This memo covers 9 films that contain aluminium. For each one the table gives band gap, surface energy and electron affinity, as calculated with LDA in VASP.

```
crystal,crystal structure,film,band gap (eV),surface energy (J/m²),electron affinity (eV)
AlN(10-10),wurtzite,21.4 Å,2.808,2.494,3.1
ScZnAlO4(11-20),R3m,4.8 Å,2.915,1.600,3.1
Al2O3(100),C2/m,11.4 Å,4.515,0.905,2.7
Al2InAs3(100),I-4m2,8.2 Å,0.961,0.798,4.4
Al4InSbAs4(010),Imm2,8.2 Å,0.775,0.772,4.4
AlIn2As2P(010),Cm,8.2 Å,1.152,0.751,4.2
Al2Ga2InAs5(010),Imm2,4.0 Å,1.370,0.669,4.1
AlInAsP(11-20),R3m,4.0 Å,1.788,0.643,3.9
Al2InSb3(11-20),P3m1,4.4 Å,1.271,0.538,3.9
```

Sorting by electron affinity mostly sorts by band gap in reverse: crystals with a larger electron affinity generally show a smaller band gap. The trend breaks for Al2Ga2InAs5(010) and Al2InSb3(11-20). With 4.1 eV against 3.9 eV, the electron affinity of Al2Ga2InAs5(010) is larger, while its band gap of 1.370 eV is larger than the 1.271 eV of Al2InSb3(11-20). The 6 crystals that contain indium have a mean electron affinity of 4.2 eV, against 3.0 eV for the rest.